All values of maximum shift of a host atom, outward shift of the neighbours and defect formation energy in this table come from PET-OMat-S calculations performed with UPET on 12 point defects in crystals that contain indium.

| crystal | crystal structure | defect | max. shift of a host atom (Å) | mean outward shift of neighbours (Å) | defect formation energy (eV) |
|---|---|---|---|---|---|
| Al2GaIn3N6 | P3m1 | N vacancy (next to 4 Al), cell of 35 atoms | 0.18 | 0.10 | 4.02 |
| Al4GaInN6 | Cm | N vacancy (site 3 of 6), cell of 35 atoms | 0.09 | -0.01 | 3.94 |
| YAl6GaIn4N12 | P1 | N vacancy (site 8 of 12), cell of 23 atoms | 0.09 | 0.05 | 3.86 |
| AlInP2 | P3m1 | In vacancy (site 1 of 2), cell of 31 atoms | 0.20 | -0.17 | 3.81 |
| In2CdS4 | spinel | S vacancy, cell of 27 atoms | 1.32 | -0.23 | 2.45 |
| Al4InSb5 | R3m | Al vacancy (site 1 of 4), cell of 29 atoms | 0.32 | -0.21 | 2.31 |
| In4As3P | R3m | As vacancy (site 1 of 3), cell of 31 atoms | 0.14 | -0.13 | 2.14 |
| InAlSb2 | R3m | Sb vacancy (next to 1 Al and 3 In), cell of 27 atoms | 0.58 | -0.30 | 1.93 |
| In3Sb2As | P3m1 | Sb vacancy (site 1 of 2), cell of 23 atoms | 0.38 | -0.21 | 1.90 |
| In4AsN3 | P-43m | As-on-In antisite, cell of 32 atoms | 0.34 | -0.29 | 0.98 |
| InBiO3 | R32 | Bi-on-In antisite, cell of 30 atoms | 0.32 | 0.12 | 0.85 |
| Al2GaInN4 | P-42m | Ga-on-In antisite, cell of 32 atoms | 0.14 | -0.14 | -1.42 |

Across the table, the outward shift of the neighbours ranges from -0.30 Å for the Sb vacancy in InAlSb2 to 0.12 Å for the Bi-on-In antisite in InBiO3. There is a general tendency for the outward shift of the neighbours to be smaller where the maximum shift of a host atom is larger.

This does not hold for the Bi-on-In antisite in InBiO3 compared with the As vacancy in In4As3P. With a larger maximum shift of a host atom, 0.32 Å versus 0.14 Å, the Bi-on-In antisite in InBiO3 nonetheless has a larger outward shift of the neighbours, 0.12 Å versus -0.13 Å. Another exception concerns the N vacancy in Al2GaIn3N6 and the N vacancy in Al4GaInN6: the N vacancy in Al2GaIn3N6 has the larger maximum shift of a host atom of the two (0.18 Å versus 0.09 Å), yet its outward shift of the neighbours (0.10 Å) is larger than that of the N vacancy in Al4GaInN6 (-0.01 Å).